### Computed minimum direct gap, formation energy and effective electron mass of crystals of space group C2/m

This memo reports minimum direct gap, formation energy and effective electron mass for 10 crystals of space group C2/m. All values come from PBEsol calculations in GPAW 26.7.0.

```
crystal      minimum direct gap (eV)  formation energy (eV/atom)  electron mass (mₑ)
Ge3SnO8                          1.2                      -1.734                0.20
Pb2OF5                           1.6                      -1.827                0.48
Ba3Pb3P4S16                      1.7                      -0.834                0.63
Li2YBiS4                         2.4                      -1.355                0.38
KY2AgO4                          2.5                      -2.496                0.44
Sn2OF5                           2.5                      -2.310                0.48
Sr2BiSbO6                        2.7                      -2.114                0.44
HfSi2GeO8                        3.1                      -2.556                0.39
TaAlO4                           4.4                      -2.962                1.20
CaCdF4                           4.4                      -3.046                0.52
```

Ba3Pb3P4S16 has the highest formation energy in the table, at -0.834 eV/atom, and CaCdF4 the lowest, at -3.046 eV/atom. In general, where the formation energy is higher, the minimum direct gap is smaller.

The trend fails for Ba3Pb3P4S16 against Ge3SnO8: Ba3Pb3P4S16 leads in formation energy (-0.834 eV/atom against -1.734 eV/atom), but its minimum direct gap is larger (1.7 eV against 1.2 eV). Li2YBiS4 also breaks the pattern. It has the higher formation energy (-1.355 eV/atom against -1.827 eV/atom for Pb2OF5), yet its minimum direct gap is larger (2.4 eV against 1.6 eV). Calculations of this kind do not show whether all of these crystals can be made, and some of them exist only on paper.